Results for crystals of space group P3m1: formation energy, elastic constant C12 and elastic constant C13

This table holds the calculated formation energy, elastic constant C12 and elastic constant C13 of 12 crystals of space group P3m1. The calculations were done in the unnamed plane-wave code at the r2SCAN level.

| crystal | formation energy (eV/atom) | C12 (GPa) | C13 (GPa) |
|---|---|---|---|
| Al2CuAu | −0.077 | 99.7 | 92.5 |
| SrCdSnH2 | −0.360 | 35.7 | 18.4 |
| Zr2NbCN2 | −1.485 | 136.8 | 175.0 |
| Al3GaIn2Sb6 | −0.226 | 33.8 | 23.6 |
| TaNbSi | −0.045 | 119.4 | 140.6 |
| AlIn3P3N | −0.272 | 58.5 | 48.3 |
| TiNb2GeC4 | −0.009 | 127.2 | 157.8 |
| AlGa5SbP5 | −0.451 | 49.2 | 32.6 |
| Hf2TaC2N | −1.231 | 148.3 | 162.1 |
| WMoB | −0.171 | 147.9 | 179.9 |
| HfMoSi | −0.085 | 100.1 | 128.9 |
| ZnCdHgTe3 | −0.422 | 31.1 | 27.9 |

The elastic constant C13 does not follow the formation energy in any clear way in this set. If you take only the 3 crystals that contain nitrogen, the mean formation energy is −0.996 eV/atom, compared with −0.205 eV/atom for the rest. TiNb2GeC4 has the highest formation energy of all entries (−0.009 eV/atom), while Zr2NbCN2 has the lowest (−1.485 eV/atom).